**Maximum shift of a host atom, defect formation energy and density of states near the Fermi level of point defects in crystals that contain molybdenum**

Each row gives one of 14 point defects in crystals that contain molybdenum. The columns hold the maximum shift of a host atom, defect formation energy and density of states near the Fermi level, as calculated with r2SCAN in VASP.

| crystal | crystal structure | defect | max. shift of a host atom (Å) | defect formation energy (eV) | DOS within 0.4 eV of the Fermi level (states/eV per atom) |
|---|---|---|---|---|---|
| WMo | CsCl type | Mo vacancy, cell of 31 atoms | 0.03 | 3.6 | 0.47 |
| TaNbW5Mo | R3m | W vacancy (next to 1 Mo, 1 Nb, 3 Ta and 9 W), cell of 31 atoms | 0.09 | 3.8 | 0.53 |
| TaWMoP3 | P3m1 | Ta interstitial, cell of 25 atoms | 2.55 | 6.9 | 0.43 |
| TaNb2Al12Mo | Pmmm | Al vacancy (site 6 of 6), cell of 31 atoms | 0.13 | 2.3 | 0.26 |
| VMo3N4 | P-3m1 | N vacancy (next to 6 Mo), cell of 31 atoms | 0.06 | 1.7 | 0.42 |
| ReMoTe2S2 | Imm2 | Te interstitial, cell of 25 atoms | 1.22 | 4.0 | 0.31 |
| Pt2Mo | Immm | Mo vacancy, cell of 26 atoms | 0.06 | 1.4 | 0.64 |
| Nb2MoSi6 | C222 | Mo vacancy, cell of 35 atoms | 0.13 | 3.7 | 0.31 |
| W3MoSi7Ge | Pm | Si vacancy (site 2 of 7), cell of 23 atoms | 0.15 | 2.7 | 0.35 |
| TaNbMo2C2 | P3m1 | B interstitial, cell of 25 atoms | 0.11 | 0.3 | 0.40 |
| TaMoS4 | – | Ta-on-Mo antisite, sheet, cell of 36 atoms | 0.09 | -0.7 | 0.43 |
| TaMoCN | P-6m2 | Mo-on-Ta antisite (next to 6 N), cell of 32 atoms | 0.12 | 0.8 | 0.38 |
| WMo3 | P4/mmm | W-on-Mo antisite (next to 4 Mo and 4 W), cell of 32 atoms | 0.00 | 0.0 | 0.56 |
| HfTiMo2N2 | Pm | Mo-on-Hf antisite, cell of 24 atoms | 0.06 | 1.8 | 0.49 |

Sorting by maximum shift of a host atom roughly sorts by density of states near the Fermi level in the opposite direction. The match is not exact. Compare the Ta interstitial in TaWMoP3 with the Al vacancy in TaNb2Al12Mo. The maximum shift of a host atom of the Ta interstitial in TaWMoP3 is larger, at 2.55 Å versus 0.13 Å. Its density of states near the Fermi level, at 0.43 states/eV per atom versus 0.26 states/eV per atom, is higher all the same. One more exception comes from the W vacancy in TaNbW5Mo and the N vacancy in VMo3N4. Although the maximum shift of a host atom of the W vacancy in TaNbW5Mo is larger at 0.09 Å, compared with 0.06 Å for the N vacancy in VMo3N4, the density of states near the Fermi level of the W vacancy in TaNbW5Mo is higher at 0.53 states/eV per atom, compared with 0.42 states/eV per atom for the N vacancy in VMo3N4. The maximum shift of a host atom is largest for the Ta interstitial in TaWMoP3, with 2.55 Å. It is smallest for the W-on-Mo antisite in WMo3, with 0.00 Å.

The defects are neutral. Their energies are for atoms exchanged with the pure elements.